Computed values: density of states near the Fermi level and net spin moment per atom of crystals of space group P3m1

The table covers 10 crystals of space group P3m1. Its columns give the density of states near the Fermi level and net spin moment per atom. Every value comes from a calculation with PBEsol in GPAW.

| crystal | DOS within 0.2 eV of the Fermi level (states/eV per atom) | net moment per atom (μB) |
|---|---|---|
| CoNi3GePb | 0.8 | 0.068 |
| VFe2N3 | 0.7 | 0.101 |
| In4CoCu3 | 0.7 | 0.152 |
| InCoNi2Bi | 1.3 | 0.365 |
| Co3Ru2W | 1.1 | 0.516 |
| MnCrAsP | 0.8 | 0.920 |
| MnCrSbP | 0.8 | 1.106 |
| MnCrBiP | 0.7 | 1.190 |
| Co7Rh3 | 1.1 | 1.229 |
| Fe3Ni2Pt | 0.8 | 1.619 |

The net spin moment per atom ranges from 0.068 μB for CoNi3GePb to 1.619 μB for Fe3Ni2Pt. No clear trend links the density of states near the Fermi level to the net spin moment per atom in these crystals. The net spin moment per atom rises steadily down the group: MnCrAsP 0.920 μB, MnCrSbP 1.106 μB, MnCrBiP 1.190 μB.